The values below are calculated with r2SCAN in the unnamed plane-wave code and cover the minimum direct gap, formation energy and mean nearest-neighbour distance of 16 crystals of space group R-3. We take the mean atomic mass from the formula, so it does not depend on the calculations.

```
crystal    minimum direct gap (eV)  mean atomic mass (u)  formation energy (eV/atom)  mean nearest-neighbour distance (Å)
NbGaBr6                      0.932                  80.3                       −1.02                                2.597
MgGeSe3                      0.424                  66.8                       −0.59                                2.574
NaBiO3                       1.853                  56.0                       −1.28                                2.145
In2CdSiO6                    2.033                  46.6                       −1.93                                1.912
CaLa2SiO6                    4.780                  44.2                       −3.41                                1.972
Li2TaSbO6                    4.148                  41.3                       −2.38                                1.964
CsAsF6                       6.799                  40.2                       −2.67                                1.915
Na2TaAsO6                    3.422                  39.8                       −2.21                                1.947
MgGeS3                       1.442                  38.6                       −0.77                                2.417
GaInF6                       5.595                  37.3                       −2.86                                1.913
SrTiO3                       4.144                  36.7                       −3.33                                1.999
YScO3                        5.129                  36.4                       −3.82                                2.111
LiSbO3                       4.014                  35.3                       −1.82                                1.994
RbAsF6                       6.646                  34.3                       −2.66                                1.893
MgZrF6                       7.602                  28.7                       −3.97                                1.983
MoGeH2O6                     2.058                  26.7                       −1.34                                1.537
```

- The minimum direct gap ranges from 0.424 eV for MgGeSe3 to 7.602 eV for MgZrF6.
- Crystals with a larger minimum direct gap tend to have a lower formation energy, although the trend is not strict.
- Compared with CaLa2SiO6, CsAsF6 has a larger minimum direct gap (6.799 eV against 4.780 eV) but a higher formation energy (−2.67 eV/atom against −3.41 eV/atom), contrary to the trend.
- RbAsF6 and SrTiO3 form a further counterexample. Although RbAsF6 has the larger minimum direct gap (6.646 eV versus 4.144 eV), it has a higher formation energy, with −2.66 eV/atom against −3.33 eV/atom for SrTiO3.
- For the 4 crystals that contain fluorine, we find a mean minimum direct gap of 6.660 eV. The remaining crystals average 2.865 eV.